# Computed values of lattice parameter c, volume per atom and band gap in crystals of space group R3c that contain oxygen

The workflow computed lattice parameter c, volume per atom and band gap for 12 crystals of space group R3c that contain oxygen. It used r2SCAN as the method and the unnamed code as the program. The results are collected in the following table.

| crystal | c (Å) | volume per atom (Å³) | band gap (eV) |
|---|---|---|---|
| MgSiO3 | 12.423 | 8.4 | 6.44 |
| CdTiO3 | 13.662 | 11.3 | 3.08 |
| MgZrO3 | 14.238 | 11.5 | 5.31 |
| TiZnO3 | 13.751 | 10.3 | 3.28 |
| MgTiO3 | 13.740 | 10.2 | 3.89 |
| MgHfO3 | 14.208 | 11.4 | 5.91 |
| Ag3SbO4 | 10.892 | 15.4 | 0.00 |
| HfCdO3 | 14.384 | 12.8 | 3.06 |
| Ag3PO4 | 10.457 | 13.7 | 0.95 |
| LiTaO3 | 13.801 | 10.5 | 4.36 |
| RuBiO3 | 12.766 | 12.1 | 0.00 |
| AlBiO3 | 13.357 | 11.1 | 3.45 |

The data show an inverse tendency. A larger band gap generally comes with a smaller volume per atom. The tendency does not hold for every pair. For MgZrO3, the band gap is larger than for TiZnO3 (5.31 eV and 3.28 eV), but the volume per atom is larger (11.5 Å³ and 10.3 Å³).